### A table of ionisation energy, minimum direct gap and surface energy for films that contain scandium

Here we have 8 films that contain scandium, and for each one the ionisation energy, minimum direct gap and surface energy were calculated with PBE, using Quantum ESPRESSO.

| crystal | crystal structure | film | ionisation energy (eV) | minimum direct gap (eV) | surface energy (J/m²) |
|---|---|---|---|---|---|
| Y2Sc3N5(010) | Immm | 4.7 Å | 3.09 | 0.58 | 0.97 |
| YSc2In2N5(010) | Imm2 | 7.0 Å | 3.92 | 1.22 | 0.90 |
| ScInCdO4(11-20) | R3m | 7.0 Å | 5.63 | 1.51 | 0.89 |
| ScAl2GaN4(110) | P4mm | 8.6 Å | 4.11 | 1.09 | 0.87 |
| YSc5N6(100) | C2/m | 6.9 Å | 3.72 | 0.24 | 1.33 |
| Sc4Se2SO3(100) | C2 | 4.4 Å | 5.41 | 1.77 | 0.25 |
| ScAl3O6(10-10) | P-3m1 | 10.9 Å | 6.20 | 3.14 | 1.08 |
| Sc5GaN6(100) | C2/m | 6.8 Å | 3.47 | 0.67 | 1.08 |

ScAl3O6(10-10) comes out with the highest ionisation energy in the table, 6.20 eV, while Y2Sc3N5(010) has the lowest, 3.09 eV. The minimum direct gap and the ionisation energy go the same way on the whole, in that the larger the one, the higher the other, as a rule rather than without fail. An exception is Y2Sc3N5(010): its minimum direct gap is larger than that of YSc5N6(100) (0.58 eV against 0.24 eV), yet its ionisation energy is lower (3.09 eV against 3.72 eV). Of the crystals here, 3 contain oxygen. Their mean ionisation energy is 5.75 eV, against 3.66 eV for the others.